Table of band gaps for crystals that contain barium

The band gaps in the following table are calculated values. They were obtained with LDA (VWN) in FLEUR for 14 crystals that contain barium. For the structure relaxation, PBE was used, which is not the method behind the values shown here. The mean atomic mass follows from the formula of each crystal, so it is not a calculated result.

| crystal | mean atomic mass (u) | band gap (eV) |
|---|---|---|
| BaSrF4 (R-3m) | 50 | 6.14 |
| Ba3MgNb2O9 (P-3m1) | 51 | 2.77 |
| BaZn2B2 (I4/mmm) | 58 | 0.00 |
| BaGa2B2 (I4/mmm) | 60 | 0.00 |
| Ba2HfTiO6 (P4/mmm) | 60 | 1.72 |
| BaLaInO4 (I4mm) | 65 | 2.79 |
| BaEuSi4 (P-3m1) | 67 | 0.00 |
| BaO (rock salt) | 77 | 1.97 |
| Ba2PbO4 (I4/mmm) | 78 | 1.17 |
| BaS (rock salt) | 85 | 2.04 |
| BaIF (P4/nmm) | 94 | 3.86 |
| BaSe (rock salt) | 108 | 1.87 |
| BaTe (rock salt) | 132 | 1.53 |
| BaAu4Bi2 (R-3m) | 192 | 0.00 |

The mean atomic mass does not follow the band gap in any clear way here.